**Calculated lattice parameter a and density of crystals of space group I-4m2 that contain tellurium**

We calculate the lattice parameter a and density of 13 crystals of space group I-4m2 that contain tellurium. We use LDA and run the calculations in CP2K 2026.2. The table below shows the results. We cannot tell from these calculations whether all the crystals can be made. Some of them are so far only on paper.

| crystal | a (Å) | density (g/cm³) |
|---|---|---|
| Zn5TeSe4 | 4.0233 | 5.592 |
| Hg5TeS4 | 4.2328 | 7.899 |
| Y2TeSe2 | 4.2778 | 4.828 |
| Mg2Zn2CdTe5 | 4.4194 | 5.019 |
| MgCd4Te3Se2 | 4.4572 | 5.493 |
| Hg3Te2Se | 4.5018 | 8.110 |
| Hg5Te4Se | 4.5383 | 8.080 |
| Hg3Pb2Te5 | 4.6406 | 7.280 |
| Sc2GeTe2Se2 | 5.5490 | 5.467 |
| GaGeSbTe4 | 5.8871 | 6.499 |
| ScGeBiTe4 | 5.9673 | 6.563 |
| InGeSbTe4 | 5.9709 | 6.521 |
| GeBiSbTe4 | 6.0664 | 6.942 |

Compare the density with the lattice parameter a. No clear trend links them in this set. The density of MgCd4Te3Se2 is 5.493 g/cm³. The density of Sc2GeTe2Se2 is 5.467 g/cm³, nearly the same. Yet the lattice parameter a is 4.4572 Å for MgCd4Te3Se2 and 5.5490 Å for Sc2GeTe2Se2. The mean lattice parameter a is 5.8881 Å for the 5 crystals that contain germanium and 4.3864 Å for all others. At the top of the lattice parameter a scale stands GeBiSbTe4, with 6.0664 Å. At the bottom stands Zn5TeSe4, with 4.0233 Å.